In this example we computed the work function, mean nearest-neighbour distance and surface energy of 7 films with (0001) faces that contain silver. Every calculation used PBE and was run in VASP 6.6.1.

| crystal | crystal structure | film | work function (eV) | mean nearest-neighbour distance (Å) | surface energy (J/m²) |
|---|---|---|---|---|---|
| Li2AgP(0001) | P6_3/mmc | 15.3 Å | 2.11 | 2.52 | 0.445 |
| LiAg2(0001) | P-3m1 | 20.4 Å | 3.97 | 2.76 | 0.554 |
| Ag3As(0001) | P6_3/mmc | 4.8 Å | 4.39 | 2.87 | 0.574 |
| Ag3Au(0001) | P6_3/mmc | 4.8 Å | 4.60 | 2.93 | 0.699 |
| Ag(0001) | hcp | 7.3 Å | 4.58 | 2.92 | 0.765 |
| Ag2Au(0001) | CdI2 type | 14.5 Å | 4.57 | 2.92 | 0.796 |
| AlAg(0001) | R-3m | 9.0 Å | 4.60 | 2.79 | 0.811 |

- Of all the crystals, Ag3Au(0001) had the largest mean nearest-neighbour distance (2.93 Å), while Li2AgP(0001) had the smallest (2.52 Å).
- As a rule, a larger mean nearest-neighbour distance went along with a larger work function in this table. The rule was a tendency, and it had exceptions.
- The trend did not hold for every pair. Ag2Au(0001) had the larger mean nearest-neighbour distance (2.92 Å against 2.79 Å), yet its work function (4.57 eV) was smaller than that of AlAg(0001) (4.60 eV).